Crystals of space group P-3m1: minimum direct gaps

Listed here are 10 crystals of space group P-3m1 with their minimum direct gaps, as calculated with LDA in GPAW. Before these calculations I relaxed the crystal structures with a different method, PBE. Of the quantities listed, only the mean atomic mass is not a calculated value, because it is given by the formula.

| crystal | mean atomic mass (u) | minimum direct gap (eV) |
|---|---|---|
| Cs4TaBiCl12 | 75 | 1.39 |
| LaAl2BiO6 | 50 | 2.38 |
| ScInN2 | 47 | 1.03 |
| Ba2MgF6 | 46 | 5.21 |
| Sc2InN3 | 41 | 2.02 |
| Sc2GaN3 | 34 | 1.94 |
| KAlMo2O8 | 32 | 3.79 |
| Mg2ZnO3 | 27 | 2.95 |
| Sc2AlN3 | 26 | 1.76 |
| RbLi3O2 | 23 | 1.86 |

Knowing the mean atomic mass of a crystal in this table tells little about its minimum direct gap. Taking only the 4 crystals that contain nitrogen, I get a mean minimum direct gap of 1.69 eV. For the rest the mean is 2.93 eV.